This log entry collects the change in volume per atom, substitution energy, distance to the site's neighbours and density of states near the Fermi level of 9 point defects in crystals that contain carbon, calculated at the LDA level in the unnamed plane-wave code.

| crystal | crystal structure | defect | change in volume (%) | substitution energy (eV) | mean distance to neighbours (Å) | DOS within 0.4 eV of the Fermi level (states/eV per atom) |
|---|---|---|---|---|---|---|
| Ta2Nb4C3 | Cm | Hf-doped, cell of 27 atoms | 0.7 | 0.01 | 2.224 | 0.47 |
| TaCr3CN3 | P3m1 | Si-doped, cell of 32 atoms | 3.3 | 2.54 | 2.291 | 0.48 |
| YTaC2 | R-3m | Nb-doped, cell of 28 atoms | 0.1 | 0.28 | 2.234 | 0.18 |
| Ti5Al2C3 | R-3m | Hf-doped, cell of 40 atoms | 1.2 | 0.34 | 2.220 | 0.35 |
| ZrHfC | Pmn2_1 | Na-doped, cell of 24 atoms | 0.7 | 3.73 | 2.394 | 0.68 |
| Ti6C5N | C2/m | O-doped, cell of 36 atoms | -0.2 | -4.58 | 2.161 | 0.24 |
| Hf4CN2 | I4/mmm | B-doped, cell of 35 atoms | 1.1 | 3.32 | 2.296 | 0.42 |
| SrCaAs4C2 | Pmmm | La-doped, cell of 32 atoms | -1.1 | -0.32 | 2.647 | 0.28 |
| TiWC2 | R-3m | B-doped, cell of 52 atoms | 0.3 | 0.09 | 2.172 | 0.33 |

Set side by side, substitution energy and change in volume per atom mostly move in the same direction, a higher substitution energy going with a larger change in volume per atom. Not every pair follows the tendency. The substitution energy of Na-doped ZrHfC is higher than that of Hf-doped Ti5Al2C3 (3.73 eV versus 0.34 eV), while its change in volume per atom of 0.7 % is smaller than the 1.2 % of Hf-doped Ti5Al2C3. A further pair goes against the trend as well. Compared with Hf-doped Ta2Nb4C3, Nb-doped YTaC2 has the higher substitution energy, 0.28 eV against 0.01 eV, but its change in volume per atom, at 0.1 %, is smaller than the 0.7 % of Hf-doped Ta2Nb4C3. Averaged over the 3 crystals that contain titanium, the substitution energy is -1.38 eV. The remaining crystals average 1.59 eV. For the defect energies, atoms are exchanged with the pure elements and the defects are neutral.